This entry covers 10 crystals of space group Fmmm that contain silicon. Their density, lattice parameter c and lattice parameter b were calculated with PBEsol, using the unnamed code.

```
crystal  density (g/cm³)   c (Å)   b (Å)
HgSi4              5.564  13.089  5.9305
CdSi4              4.026  12.935  5.9389
AgSi4              4.222  11.547  6.0807
VW2Si6             8.264  13.467  7.7993
NbW2Si6            8.473  13.664  7.9256
TiMoSi             6.542   8.541  8.2477
ZrMoSi             7.422   9.002  8.3420
NbMoSi             7.978   8.584  8.3819
HfMoSi            10.548   8.931  8.3910
HfTaSi            12.768   9.032  8.7350
```

The highest density here is 12.768 g/cm³, for HfTaSi. The lowest is 4.026 g/cm³, for CdSi4. Crystals with a higher density mostly have a larger lattice parameter b as well. The tendency has exceptions. Compare VW2Si6 with TiMoSi. The density of VW2Si6 is higher, at 8.264 g/cm³ versus 6.542 g/cm³. Its lattice parameter b, at 7.7993 Å versus 8.2477 Å, is smaller all the same. In the series TiMoSi 6.542 g/cm³, ZrMoSi 7.422 g/cm³, HfMoSi 10.548 g/cm³, one element moves down its group of the periodic table. The density rises at each step.